## Basal-plane lattice thermal conductivity at 300 K and volume per atom in a set of crystals of space group R3m

We list 12 crystals of space group R3m in the table below. Each row shows the basal-plane lattice thermal conductivity at 300 K and volume per atom of one crystal. These values were computed with PET-MAD-S 1.6+D3(BJ) in UPET.

<table>
<tr><th>crystal</th><th>basal-plane lattice thermal conductivity at 300 K (W/(m K))</th><th>volume per atom (Å³)</th></tr>
<tr><td>TiSiC2</td><td>175.3</td><td>11.5</td></tr>
<tr><td>AlGa4N5</td><td>156.1</td><td>11.1</td></tr>
<tr><td>AlGa4P5</td><td>64.2</td><td>20.0</td></tr>
<tr><td>AlGa4Sb5</td><td>41.6</td><td>28.5</td></tr>
<tr><td>MgTe</td><td>10.8</td><td>33.1</td></tr>
<tr><td>KNbO3</td><td>8.8</td><td>12.9</td></tr>
<tr><td>Zn2Cd3Te5</td><td>4.1</td><td>31.8</td></tr>
<tr><td>ZnCd4Te3Se2</td><td>3.5</td><td>30.7</td></tr>
<tr><td>Zn2CdHgS4</td><td>1.7</td><td>22.2</td></tr>
<tr><td>Zn2CdHgSe4</td><td>1.4</td><td>25.5</td></tr>
<tr><td>Cd3Hg2Te5</td><td>1.3</td><td>34.7</td></tr>
<tr><td>Cd4HgTe3Se2</td><td>1.2</td><td>32.1</td></tr>
</table>

The highest basal-plane lattice thermal conductivity at 300 K belongs to TiSiC2. The lowest basal-plane lattice thermal conductivity at 300 K belongs to Cd4HgTe3Se2. Crystals with a higher basal-plane lattice thermal conductivity at 300 K mostly have a smaller volume per atom. MgTe and Zn2CdHgSe4 go against this tendency. The basal-plane lattice thermal conductivity at 300 K of MgTe is higher, at 10.8 W/(m K) against 1.4 W/(m K). Yet its volume per atom is larger, at 33.1 Å³ against 25.5 Å³. 6 crystals in the table contain cadmium. Their mean basal-plane lattice thermal conductivity at 300 K is 2.2 W/(m K). The mean for the other crystals is 76.1 W/(m K).